**Minimum direct gaps of crystals that contain sulfur**

The minimum direct gaps of 10 crystals that contain sulfur were calculated with r2SCAN, using the unnamed plane-wave code, and are collected in the table. The mean atomic mass follows from the formula alone and was not calculated.

| crystal | minimum direct gap (eV) | mean atomic mass (u) |
|---|---|---|
| MgCd4Te4S (Cm) | 1.353 | 102 |
| Cd6Se5S (P3m1) | 1.117 | 92 |
| ZnHgS2 (P3m1) | 0.647 | 83 |
| Zn3Hg2S5 (R3m) | 0.709 | 76 |
| ZnCd5SeS5 (P31m) | 1.575 | 72 |
| BaSnS3 (P6_3/mmc) | 0.935 | 70 |
| BaLi2GeS4 (I-42m) | 2.580 | 44 |
| MgZn3S4 (P-43m) | 2.941 | 44 |
| Na2Al2SeS3 (C2) | 4.059 | 34 |
| Al2S3 (R-3) | 2.891 | 30 |

Across the table, minimum direct gap and mean atomic mass tend to run in opposite directions: crystals with a larger minimum direct gap mostly have a lower mean atomic mass. MgCd4Te4S and Zn3Hg2S5 depart from this tendency. MgCd4Te4S has the larger minimum direct gap (1.353 eV against 0.709 eV), yet its mean atomic mass (102 u) is higher than that of Zn3Hg2S5 (76 u). The smallest minimum direct gap in the table is that of ZnHgS2 (0.647 eV), and the largest minimum direct gap is that of Na2Al2SeS3 (4.059 eV).